**Computed gap between filled and empty levels and defect formation energy across point defects in crystals that contain gallium**

The table below lists the calculated gap between filled and empty levels and defect formation energy of 10 point defects in crystals that contain gallium. All values were obtained with r2SCAN in VASP.

| crystal | crystal structure | defect | gap between filled and empty levels (eV) | defect formation energy (eV) |
|---|---|---|---|---|
| Ga3InCu4O8 | P2/m | In-on-Ga antisite (site 2 of 3), cell of 32 atoms | 1.058 | 1.37 |
| AlGa2N3 | Imm2 | N vacancy (next to 1 Al and 3 Ga), cell of 29 atoms | 0.581 | 4.65 |
| Ga6AsP5 | P3m1 | As-on-Ga antisite (site 2 of 6), cell of 36 atoms | 0.577 | 2.70 |
| Al3Ga4Sb7 | R3m | Sb vacancy (site 3 of 7), cell of 41 atoms | 0.000 | 3.78 |
| Ga4In3Sb6As | Cm | Ga-on-In antisite (site 3 of 3), cell of 28 atoms | 0.000 | −0.03 |
| AlGaSbAs | R3m | Al interstitial, cell of 29 atoms | 0.000 | 2.59 |
| Ga3InSb3As | Amm2 | Ga vacancy (next to 2 As and 2 Sb), cell of 31 atoms | 0.000 | 2.24 |
| Al2Ga3InP6 | Pmm2 | Ga-on-P antisite (site 1 of 6), cell of 24 atoms | 0.000 | 2.88 |
| GaP | R-3m | P interstitial, cell of 29 atoms | 0.000 | 3.95 |
| Ga2AsP | Pm | Cu interstitial, cell of 25 atoms | 0.000 | 2.29 |

The defect formation energy ranges from −0.03 eV for the Ga-on-In antisite in Ga4In3Sb6As to 4.65 eV for the N vacancy in AlGa2N3. Comparing the gap between filled and empty levels with the defect formation energy across the table reveals no consistent pattern.

Defect energies here refer to neutral defects and to exchange of atoms with the pure elements.